Below are 10 crystals of space group P-6m2. For each, volume per atom, Drude plasma energy and product of resistivity and mean free path were calculated with PBEsol, using VASP 6.6.1.

| crystal | volume per atom (Å³) | Drude plasma energy (eV) | resistivity × mean free path (×10⁻¹⁶ Ω m²) |
|---|---|---|---|
| Ag2AuBi | 20.429 | 7.14 | 11.1 |
| ZrTi | 19.540 | 3.14 | 17.3 |
| Ag2AuSn | 18.780 | 8.35 | 9.2 |
| In2Ni3Pd | 15.831 | 3.72 | 11.6 |
| Rh3Mo | 13.928 | 6.20 | 6.4 |
| Ru5Mo | 13.650 | 7.23 | 5.5 |
| HfAlC2 | 13.126 | 5.12 | 9.1 |
| CoRu | 12.042 | 6.18 | 6.3 |
| Nb2VCN2 | 10.123 | 3.73 | 14.5 |
| WMoN2 | 10.029 | 7.81 | 5.5 |

Crystals with a higher Drude plasma energy mostly have a smaller product of resistivity and mean free path. Ag2AuSn and CoRu break the trend. The Drude plasma energy is higher for Ag2AuSn (8.35 eV) than for CoRu (6.18 eV). The product of resistivity and mean free path is larger for Ag2AuSn (9.2 ×10⁻¹⁶ Ω m²) than for CoRu (6.3 ×10⁻¹⁶ Ω m²). Ag2AuBi and HfAlC2 likewise do not follow the tendency. For Ag2AuBi, the Drude plasma energy is 7.14 eV. For HfAlC2, it is 5.12 eV. The product of resistivity and mean free path is 11.1 ×10⁻¹⁶ Ω m² for Ag2AuBi and 9.1 ×10⁻¹⁶ Ω m² for HfAlC2. So Ag2AuBi has the higher Drude plasma energy, but its product of resistivity and mean free path is larger.